**Table of band gaps for crystals of space group P-3m1 that contain oxygen**

For this table I ran VASP 6.6.1 with optB86b-vdW on 8 crystals of space group P-3m1 that contain oxygen and took their band gaps from the output. All structures had been relaxed with PBE first, and I used them as they were. Unlike the other columns, the mean atomic mass needs no calculation. The formula determines it.

| crystal | mean atomic mass (u) | band gap (eV) |
|---|---|---|
| Zr2HfO6 | 50.77 | 3.416 |
| HfTi2Pb3O9 | 69.32 | 2.139 |
| La2SO2 | 68.38 | 2.995 |
| Sr3ZrNb2O9 | 45.59 | 0.000 |
| HfV2O6 | 41.82 | 0.000 |
| HfSn2O6 | 56.88 | 1.349 |
| HfTa2O6 | 70.71 | 0.000 |
| HfTi2O6 | 41.14 | 1.502 |

With a mean atomic mass of 41.82 u, HfV2O6 is close to HfTi2O6 at 41.14 u. Their band gaps, though, are 0.000 eV and 1.502 eV. I can't find any clear relation between mean atomic mass and band gap in this table.